Table of density and volume per atom for crystals that contain carbon

Each row of the table corresponds to one of 6 crystals that contain carbon and gives its density and volume per atom. The values were calculated with r2SCAN+D4 using VASP 6.6.1.

| crystal | structure | density (g/cm³) | volume per atom (Å³) |
|---|---|---|---|
| CO2 | I-42d | 3.23 | 7.55 |
| Be2C | antifluorite | 2.48 | 6.70 |
| TiC | rock salt | 4.92 | 10.10 |
| SiC | wurtzite | 3.25 | 10.26 |
| ZrC | rock salt | 6.58 | 13.02 |
| Nb2PC | P6_3/mmc | 7.01 | 13.55 |

The volume per atom is largest for Nb2PC, with 13.55 Å³, and smallest for Be2C, with 6.70 Å³. The densities and volumes per atom in the table broadly rise together, so that a crystal with a higher density usually also has a larger volume per atom. Set against SiC, TiC breaks the pattern: with 4.92 g/cm³ its density is higher than the 3.25 g/cm³ of SiC, but with 10.10 Å³ its volume per atom is smaller than the 10.26 Å³ of SiC. The relation used for density is a simple one: the mean atomic mass, in u, is divided by the volume per atom, in Å³, and the result is multiplied by 1.6605 to give g/cm³.